**Computed ionisation energy and minimum direct gap for a set of films with (11-20) faces**

Listed below are the ionisation energy and minimum direct gap of 11 films with (11-20) faces, as calculated using SCAN and the GPAW 26.7.0 code. Prior to these calculations, the geometries were relaxed with PBEsol.

| crystal | crystal structure | film | ionisation energy (eV) | minimum direct gap (eV) |
|---|---|---|---|---|
| LiGaGe(11-20) | P6_3mc | 4.2 Å | 3.7 | 0.21 |
| GeTe(11-20) | R3m | 12.5 Å | 4.8 | 0.60 |
| Si5Sn(11-20) | P3m1 | 5.9 Å, H-capped | 5.0 | 1.72 |
| GaTlAsP(11-20) | R3m | 6.2 Å | 5.2 | 0.63 |
| GaBAs2(11-20) | R3m | 7.4 Å | 5.2 | 1.26 |
| Si2Ge(11-20) | P-3m1 | 3.9 Å, H-capped | 5.2 | 2.34 |
| Ga2AsP(11-20) | R3m | 7.8 Å | 5.4 | 1.89 |
| Al2GaAs3(11-20) | P3m1 | 4.0 Å | 5.7 | 2.21 |
| GaBP2(11-20) | P3m1 | 3.5 Å | 5.8 | 1.53 |
| Al2GaAsP2(11-20) | P3m1 | 3.9 Å | 6.0 | 2.47 |
| Cd2SeS(11-20) | P3m1 | 8.4 Å | 6.2 | 2.10 |

The ionisation energy ranges from 3.7 eV for LiGaGe(11-20) to 6.2 eV for Cd2SeS(11-20). There is a tendency for the minimum direct gap to increase along with the ionisation energy: crystals with a higher ionisation energy mostly have a larger minimum direct gap. One departure from the trend involves GaBP2(11-20) and Si2Ge(11-20): GaBP2(11-20) has the higher ionisation energy of the two (5.8 eV versus 5.2 eV) but the smaller minimum direct gap (1.53 eV versus 2.34 eV). Those 3 crystals that contain germanium show a mean ionisation energy of 4.6 eV, whereas the others show 5.6 eV.